Calculated maximum zone-centre phonon frequency without LO shift, mean nearest-neighbour distance and density for crystals with the half-Heusler structure

Calculations with PBE in SIESTA gave the maximum zone-centre phonon frequency without LO shift, mean nearest-neighbour distance and density of the 9 crystals with the half-Heusler structure listed here.

| crystal | max. phonon at Γ, no LO shift (cm⁻¹) | mean nearest-neighbour distance (Å) | density (g/cm³) |
|---|---|---|---|
| AlCuRu | 262 | 2.52 | 6.487 |
| InAuPd | 150 | 2.76 | 10.703 |
| ScPdSb | 201 | 2.77 | 6.926 |
| LuAlAu | 203 | 2.82 | 9.580 |
| NiSiAs | 215 | 2.48 | 5.734 |
| NiSiGe | 262 | 2.44 | 5.949 |
| RuMoSi | 311 | 2.52 | 7.574 |
| ZnAlPt | 251 | 2.58 | 9.040 |
| PdMoSi | 250 | 2.57 | 7.328 |

No crystal in the table exceeded RuMoSi in maximum zone-centre phonon frequency without LO shift, which came to 311 cm⁻¹, and none fell below InAuPd, at 150 cm⁻¹. Crystals with a higher maximum zone-centre phonon frequency without LO shift tended to have a smaller mean nearest-neighbour distance.

The tendency did not hold for LuAlAu and InAuPd. With a higher maximum zone-centre phonon frequency without LO shift (203 cm⁻¹ against 150 cm⁻¹), LuAlAu nevertheless had the larger mean nearest-neighbour distance of the two (2.82 Å against 2.76 Å). The tendency did not hold for ZnAlPt and NiSiAs either. Of the two, ZnAlPt had the higher maximum zone-centre phonon frequency without LO shift (251 cm⁻¹, against 215 cm⁻¹ for NiSiAs), and yet the mean nearest-neighbour distance of ZnAlPt, 2.58 Å, was larger than the 2.48 Å of NiSiAs. Taken separately, the 3 crystals that contain palladium averaged 200 cm⁻¹ in maximum zone-centre phonon frequency without LO shift, while the others averaged 251 cm⁻¹.